# Volume per atom and lattice parameter c for a set of crystals with the hcp structure: calculated values

This section reports calculated volume per atom and lattice parameter c for 8 crystals with the hcp structure. All values were obtained with PBE+D3(BJ) as implemented in CP2K 2026.2.

| crystal | volume per atom (Å³) | c (Å) |
|---|---|---|
| Cs | 116.84 | 8.91 |
| Sb | 26.37 | 5.25 |
| Mg | 22.21 | 5.10 |
| Cd | 21.53 | 5.66 |
| Li | 18.92 | 4.87 |
| Au | 17.22 | 4.77 |
| Ag | 16.90 | 4.71 |
| Cu | 11.45 | 4.13 |

There is a general tendency for the lattice parameter c to be larger in crystals with a larger volume per atom. One departure from the trend concerns Sb and Cd. With a volume per atom of 26.37 Å³, Sb lies above Cd at 21.53 Å³, but its lattice parameter c, 5.25 Å, is smaller than that of Cd, 5.66 Å. The volume per atom ranges from 11.45 Å³ for Cu to 116.84 Å³ for Cs.